Calculations with r2SCAN in the unnamed plane-wave code have now been completed for 10 crystals that contain oxygen, and the table presents the resulting band gap, formation energy and density. Unlike the other columns, the mean atomic mass was not calculated but derived from the formula. Calculations of this type do not indicate whether each of these crystals can be synthesised. Some are known only on paper.

| crystal | structure | band gap (eV) | formation energy (eV/atom) | mean atomic mass (u) | density (g/cm³) |
|---|---|---|---|---|---|
| Ti4C3O | Cmmm | 0.0 | -1.5471 | 30.4 | 5.0 |
| TiW2MoO8 | Cm | 0.0 | -2.2812 | 53.3 | 8.0 |
| CuAuO2 | R-3m | 0.0 | -0.0462 | 73.1 | 8.6 |
| Sr3ZrRuO7 | I4mm | 0.0 | -2.8224 | 47.3 | 5.6 |
| MgZn4O5 | I4/mmm | 2.0 | -1.8194 | 36.6 | 6.3 |
| Ba2SrTi3O9 | P-3m1 | 2.2 | -3.4173 | 43.3 | 5.8 |
| Ba3CaTi4O12 | Im-3m | 2.2 | -3.3898 | 41.8 | 5.6 |
| Zr3TiO8 | Pmm2 | 3.0 | -3.5636 | 37.5 | 5.6 |
| La2ScAlO6 | R-3 | 4.9 | -3.7113 | 44.6 | 6.1 |
| YScO3 | Pnma | 5.1 | -3.8678 | 36.4 | 4.9 |

On the whole, formation energy and band gap move in opposite directions across the table, although individual crystals depart from this. MgZn4O5 and Sr3ZrRuO7 form an exception: the higher formation energy belongs to MgZn4O5 (-1.8194 eV/atom, compared with -2.8224 eV/atom), whereas its band gap (2.0 eV) is larger than that of Sr3ZrRuO7 (0.0 eV).